Calculated effective electron mass and band gap of crystals of three elements

For 8 crystals of three elements, the effective electron mass and band gap were calculated with LDA, using Quantum ESPRESSO, and the results are collected in the following table. Prior to these calculations, each crystal structure was relaxed with PBE. Unlike the other columns, the mean atomic mass is obtained from the formula alone and was not calculated. With LDA, the calculated band gaps are usually smaller than the measured ones.

```
crystal  structure  mean atomic mass (u)  electron mass (mₑ)  band gap (eV)
ZnSO4        F-43m                  26.9               0.513          4.186
SrZrO3      I4/mcm                  45.4               0.678          3.552
HfMoO5      Pmn2_1                  50.6               1.085          0.738
HfSiC2        P3m1                  57.6               0.601          0.704
Na3NbO8      I-42m                  24.2               1.606          2.617
CaPbF4        R-3m                  53.9               0.852          4.539
TiSiC2        P3m1                  25.0               0.862          0.680
PbZrO3      I4/mcm                  69.3               0.308          2.087
```

At one end of the range lies CaPbF4, whose band gap of 4.539 eV is the largest in the table. At the other end lies TiSiC2, with 0.680 eV. When the effective electron mass is compared with the band gap, no consistent pattern is found for these crystals.